**The volume per atom, formation energy and effective electron mass of crystals that contain selenium**

The table below lists the volume per atom, formation energy and effective electron mass of 12 crystals that contain selenium. All values were calculated with vdW-DF-cx in SIESTA.

```
crystal             volume per atom (Å³)  formation energy (eV/atom)  electron mass (mₑ)
Mg5SeS4 (R3m)                       24.1                      -1.546                0.24
LiNbSe2O7 (Cmcm)                    13.2                      -1.534                0.88
CsYHgSe3 (Cmcm)                     30.4                      -1.442                0.23
Na5InSe2S2 (P2_1)                   25.2                      -1.139                0.26
LiAlSe2 (R3m)                       23.3                      -0.994                0.18
BeCdSeS (P3m1)                      20.6                      -0.633                0.15
LiTaCu2Se4 (P-42m)                  24.6                      -0.576                0.97
Sn4Se3S (Pm)                        26.3                      -0.574                0.15
Mg2Zn3Te4Se (R3m)                   29.1                      -0.543                0.13
Zn4TeSe3 (P-43m)                    24.8                      -0.526                0.09
Zn4Te3Se (P-43m)                    27.7                      -0.368                0.08
Ge4TeSe3 (Pm)                       24.8                      -0.233                0.22
```

The highest formation energy belongs to Ge4TeSe3 (-0.233 eV/atom), and the lowest to Mg5SeS4 (-1.546 eV/atom). Crystals with a higher formation energy mostly have a smaller effective electron mass.

Here is one case that does not fit: the formation energy is -0.576 eV/atom for LiTaCu2Se4 and -1.442 eV/atom for CsYHgSe3, while the effective electron mass is 0.97 mₑ for LiTaCu2Se4 and 0.23 mₑ for CsYHgSe3, so LiTaCu2Se4 has the larger effective electron mass of the two. The crystals that contain tellurium, 4 in all, have a mean formation energy of -0.418 eV/atom, while the other crystals have a mean of -1.055 eV/atom.